### Results for cadmium-doped crystals: change in volume per atom and distance to the site's neighbours

For 20 cadmium-doped crystals, the table gives the change in volume per atom and distance to the site's neighbours as calculated with SevenNet-0 in SevenNet.

| crystal | crystal structure | defect | change in volume (%) | mean distance to neighbours (Å) |
|---|---|---|---|---|
| TlBiTe2 | R-3m | Cd-doped, cell of 28 atoms | −2.112 | 3.236 |
| GaInSbP | P3m1 | Cd-doped, cell of 36 atoms | −0.951 | 2.710 |
| InAlSb2 | R3m | Cd-doped, −1% biaxial strain in the (0001) plane, cell of 28 atoms | −0.255 | 2.806 |
| InAs | zinc blende | Cd-doped, cell of 32 atoms | −0.210 | 2.673 |
| Ti2In5 | P4/mbm | Cd-doped, cell of 28 atoms | −0.093 | 3.090 |
| Au | I4/mmm | Cd-doped, cell of 36 atoms | 0.474 | 2.970 |
| AlSb | zinc blende | Cd-doped, cell of 54 atoms | 0.533 | 2.816 |
| YSc5N6 | P-3m1 | Cd-doped, cell of 36 atoms | 0.609 | 2.394 |
| AlAs | zinc blende | Cd-doped, cell of 54 atoms | 0.916 | 2.616 |
| Al10WMo | P312 | Cd-doped, cell of 36 atoms | 1.224 | 2.875 |
| KAlTeSe | Fmmm | Cd-doped, cell of 32 atoms | 1.340 | 2.777 |
| Al4CuRu | R-3m | Cd-doped, cell of 24 atoms | 1.384 | 2.647 |
| V3Ga | Pm-3n | Cd-doped, cell of 32 atoms | 1.614 | 2.789 |
| Cr2AlC | P6_3/mmc | Cd-doped, cell of 32 atoms | 1.704 | 2.829 |
| Al4Ga4As5P3 | Pm | Cd-doped, cell of 32 atoms | 1.714 | 2.568 |
| AlN | zinc blende | Cd-doped, cell of 54 atoms | 1.823 | 2.152 |
| ScFeBi2O6 | R3 | Cd-doped, cell of 40 atoms | 2.850 | 2.300 |
| Al2SiO5 | Pnma | Cd-doped, cell of 32 atoms | 2.979 | 2.111 |
| Sc2GaInO6 | R3 | Cd-doped, cell of 40 atoms | 3.014 | 2.294 |
| AlB2 | P6/mmm | Cd-doped, cell of 24 atoms | 6.176 | 2.572 |

Crystals with a larger change in volume per atom tend to have a smaller distance to the site's neighbours, though not without exception. Compare Cd-doped Al10WMo and Cd-doped GaInSbP: the first has the larger change in volume per atom, 1.224 % against −0.951 %, but its distance to the site's neighbours is larger, 2.875 Å against 2.710 Å. Of the crystals in the table, Cd-doped AlB2 has the largest change in volume per atom, 6.176 %, and Cd-doped TlBiTe2 the smallest change in volume per atom, −2.112 %. Taking the 3 crystals that contain oxygen as a group, their mean change in volume per atom is 2.948 %, against 0.935 % for all others.